# Status of the formation energy, mean nearest-neighbour distance and density calculations for crystals that contain ruthenium

I have now computed formation energy, mean nearest-neighbour distance and density for 10 crystals that contain ruthenium with PET-OMAD-S, running UPET, and the results are collected in the following table.

| crystal | structure | formation energy (eV/atom) | mean nearest-neighbour distance (Å) | density (g/cm³) |
|---|---|---|---|---|
| CuAgRu | I4mm | 0.382 | 2.6091 | 10.94 |
| TaV2RuCN3 | P3m1 | -0.638 | 2.0827 | 9.71 |
| Ta3Ru | Fm-3m | -0.195 | 2.7705 | 16.33 |
| ZrRuN2 | R-3m | -0.890 | 2.1734 | 8.83 |
| AlRu4Ge3 | Im-3m | -0.436 | 2.5843 | 10.14 |
| Ru2Mo | cubic Laves | 0.349 | 2.6312 | 11.36 |
| TiAlRu2 | Heusler | -0.770 | 2.6060 | 8.44 |
| InRuPb | Imma | 0.216 | 2.7803 | 10.64 |
| RuSi | rock salt | -0.029 | 2.4086 | 7.67 |
| LuTiRu2 | Heusler | -0.481 | 2.7395 | 11.15 |

As far as I can see, the density tends to follow the mean nearest-neighbour distance: where the mean nearest-neighbour distance is larger, the density is usually higher too. The trend does not hold for InRuPb and Ru2Mo. Although the mean nearest-neighbour distance of InRuPb is larger (2.7803 Å compared with 2.6312 Å), its density of 10.64 g/cm³ is lower than the 11.36 g/cm³ of Ru2Mo. Of the crystals in the table, Ta3Ru has the highest density (16.33 g/cm³) and RuSi the lowest density (7.67 g/cm³). Although Ta3Ru (2.7705 Å) and InRuPb (2.7803 Å) are nearly equal in mean nearest-neighbour distance, they differ clearly in density, with 16.33 g/cm³ and 10.64 g/cm³ respectively.